# Volume per atom, density and formation energy for a set of crystals of space group Cm that contain molybdenum

We calculated the volume per atom, density and formation energy of 9 crystals of space group Cm that contain molybdenum. The method was PBEsol, and the program was VASP.

| crystal | volume per atom (Å³) | density (g/cm³) | formation energy (eV/atom) |
|---|---|---|---|
| Hf2WMoO10 | 13.5 | 7.0 | -2.647 |
| Zr2WMo3N6 | 10.6 | 9.7 | -0.922 |
| Ti3Mo3Si5 | 16.8 | 5.1 | -0.129 |
| Mo2AsP3 | 14.9 | 6.7 | -0.505 |
| Zr2HfMoC4 | 12.5 | 8.4 | -0.258 |
| TaAl7CuMo2 | 14.9 | 6.4 | -0.229 |
| TaWMoSi6 | 13.7 | 8.5 | -0.517 |
| VAlMoGe3 | 14.6 | 7.4 | -0.225 |
| Ti4Ni2WMoSi8 | 13.9 | 6.1 | -0.520 |

- The volume per atom ranges from 10.6 Å³ for Zr2WMo3N6 to 16.8 Å³ for Ti3Mo3Si5.
- The table shows a trend. When the volume per atom is larger, the density is mostly lower.
- Compare Mo2AsP3 and Ti4Ni2WMoSi8: volume per atom 14.9 Å³ and 13.9 Å³, density 6.7 g/cm³ and 6.1 g/cm³. Here the crystal with the larger volume per atom has the higher density, against the trend.
- Compared with Ti4Ni2WMoSi8, the crystal Mo2AsP3 gives each atom more room. It is still denser. The whole reason lies in the mean atomic mass, which is 59.96 u for Mo2AsP3 and only 50.83 u for Ti4Ni2WMoSi8. Density is that mass divided by the volume per atom.
- The volume per atom averages 12.9 Å³ over the 4 crystals that contain tungsten. Over the other crystals it averages 14.7 Å³.
- TaWMoSi6 and Ti4Ni2WMoSi8 are close in volume per atom, with 13.7 Å³ and 13.9 Å³. In density they are far apart, at 8.5 g/cm³ and 6.1 g/cm³.